Below you'll find density of states near the Fermi level and defect formation energy for 17 point defects in crystals that contain niobium. These are calculated values. I used Quantum ESPRESSO 7.5 with PBEsol.

| crystal | crystal structure | defect | DOS within 0.4 eV of the Fermi level (states/eV per atom) | defect formation energy (eV) |
|---|---|---|---|---|
| Nb6C5N | P-31m | N-on-C antisite (site 3 of 3), cell of 36 atoms | 0.4 | −1.757 |
| Ta3Nb2C5 | C2/m | Ta-on-Nb antisite, cell of 30 atoms | 0.3 | −0.077 |
| Ti2TaNbC4 | R3m | Nb-on-Ti antisite (site 2 of 2), cell of 32 atoms | 0.3 | 0.558 |
| TiTaNbC3 | Imm2 | Nb-on-Ti antisite, cell of 30 atoms | 0.3 | 0.819 |
| Hf2NbN3 | Immm | Nb-on-Hf antisite, cell of 30 atoms | 0.3 | 1.385 |
| NbPd3 | I4/mmm | Pd vacancy (site 1 of 2), cell of 35 atoms | 0.5 | 1.434 |
| NbAlRu2 | Heusler | Nb-on-Ru antisite, cell of 32 atoms | 0.4 | 2.249 |
| NbVC | P3m1 | C vacancy, cell of 26 atoms | 0.7 | 2.628 |
| Sr3TiNb2O9 | P-3m1 | Sr vacancy (site 1 of 2), cell of 29 atoms | 0.2 | 3.140 |
| Nb2CS | P6_3/mmc | He interstitial, cell of 33 atoms | 0.4 | 3.170 |
| LiNb2O4 | Pnnm | Li vacancy, cell of 27 atoms | 0.5 | 3.252 |
| Nb2InC | P6_3/mmc | Nb vacancy, cell of 31 atoms | 0.4 | 3.532 |
| Nb2PC | P6_3/mmc | Nb vacancy, cell of 31 atoms | 0.3 | 4.005 |
| Nb5Se4 | I4/m | Nb interstitial, cell of 28 atoms | 0.6 | 4.056 |
| Nb2WCN2 | P3m1 | N vacancy (next to 6 Nb), cell of 23 atoms | 0.3 | 4.639 |
| ZrNbCN | P4/mmm | Zr vacancy, +3.6% biaxial strain in the (001) plane, cell of 31 atoms | 0.4 | 4.867 |
| Sr2TiNbO6 | P4/mmm | O vacancy (next to 1 Nb and 1 Ti), cell of 29 atoms | 0.3 | 6.323 |

The highest defect formation energy in the table belongs to the O vacancy in Sr2TiNbO6 (6.323 eV). The lowest belongs to the N-on-C antisite in Nb6C5N (−1.757 eV). In this set, defect formation energy and density of states near the Fermi level look unrelated. The mean defect formation energy is 0.433 eV for the 3 crystals that contain tantalum. For all others it is 3.066 eV.